### The formation energy and volume per atom of crystals that contain hafnium, as calculated

For 12 crystals that contain hafnium, I calculated the formation energy and volume per atom with PBE in CP2K, and the results are in the table below. Only the mean atomic mass is not a result of the calculations, since it follows from the formula.

```
crystal,mean atomic mass (u),formation energy (eV/atom),volume per atom (Å³)
HfW3Se8 (P1),113.5,-0.244,20.55
Hf6C5 (C2/m),102.8,-1.046,13.65
HfMoC (P3m1),95.5,-0.494,14.24
HfC (zinc blende),95.3,-0.425,15.88
HfSiGe (Fdd2),93.1,-0.479,17.14
Hf3Si4Ge7 (Cm),82.6,0.023,19.54
HfSi2Ge3 (P3m1),75.4,0.229,24.18
HfTaO4 (P2_1/c),70.6,-3.062,12.19
KHf2BiO6 (Amm2),70.1,-2.726,14.20
ZrHf2TiN4 (I-4m2),69.0,-1.780,11.35
HfSnO4 (P2_12_12),60.2,-2.499,12.41
HfMoO5 (Pm),50.6,-2.481,13.92
```

Where the formation energy is higher, the volume per atom tends to be larger too. ZrHf2TiN4 and KHf2BiO6 go the other way. The formation energy is −1.780 eV/atom for ZrHf2TiN4 and −2.726 eV/atom for KHf2BiO6, so higher for ZrHf2TiN4, but the volume per atom of ZrHf2TiN4 is smaller, 11.35 Å³ against 14.20 Å³.

A mean volume per atom of 20.29 Å³ holds for the 3 crystals that contain germanium, compared with 14.27 Å³ for the others. HfSi2Ge3 has the largest volume per atom in the table, at 24.18 Å³, and ZrHf2TiN4 the smallest, at 11.35 Å³.

Keep in mind that PBE slightly overestimates volumes, so the densities here are likely slightly low.